The table below lists the electron affinity, surface energy, minimum direct gap and mean nearest-neighbour distance of 11 films with (100) faces. All values were calculated with PBE in VASP 6.6.1.

| crystal | crystal structure | film | electron affinity (eV) | surface energy (J/m²) | minimum direct gap (eV) | mean nearest-neighbour distance (Å) |
|---|---|---|---|---|---|---|
| Ga2SbAsP2(100) | Imm2 | 5.9 Å | 4.80 | 0.6 | 0.31 | 2.489 |
| SnPbTeS(100) | Pmmn | 8.7 Å | 3.70 | 0.2 | 0.46 | 2.760 |
| AlGa4P5(100) | Imm2 | 5.8 Å | 4.95 | 0.8 | 0.80 | 2.359 |
| Ga2In3As2P3(100) | Imm2 | 6.2 Å | 4.63 | 0.6 | 0.88 | 2.506 |
| ZnGeN2(100) | Pna2_1 | 13.8 Å | 4.46 | 1.5 | 0.99 | 1.879 |
| LiBeAs(100) | P4/nmm | 7.5 Å | 2.82 | 0.6 | 1.57 | 2.352 |
| Al3PN2(100) | Imm2 | 8.4 Å | 3.71 | 1.1 | 1.83 | 1.944 |
| GeO2(100) | rutile | 9.0 Å | 6.39 | 0.8 | 1.94 | 1.872 |
| Al4GaAs2P3(100) | Imm2 | 4.0 Å | 3.67 | 0.6 | 2.13 | 2.333 |
| AlB2N3(100) | Imm2 | 8.2 Å | 3.21 | 1.7 | 2.66 | 1.586 |
| HfO2(100) | Pca2_1 | 10.5 Å | 2.88 | 1.2 | 4.16 | 2.010 |

In this table, a larger mean nearest-neighbour distance mostly comes with a smaller minimum direct gap. We should read this as a tendency, since not every pair of crystals follows it. Al4GaAs2P3(100) does not follow this pattern. Its mean nearest-neighbour distance of 2.333 Å is larger than the 1.879 Å of ZnGeN2(100), yet its minimum direct gap, 2.13 eV, is larger than that of ZnGeN2(100) (0.99 eV). Of all the crystals in the table, HfO2(100) has the largest minimum direct gap, at 4.16 eV, and Ga2SbAsP2(100) has the smallest minimum direct gap, at 0.31 eV.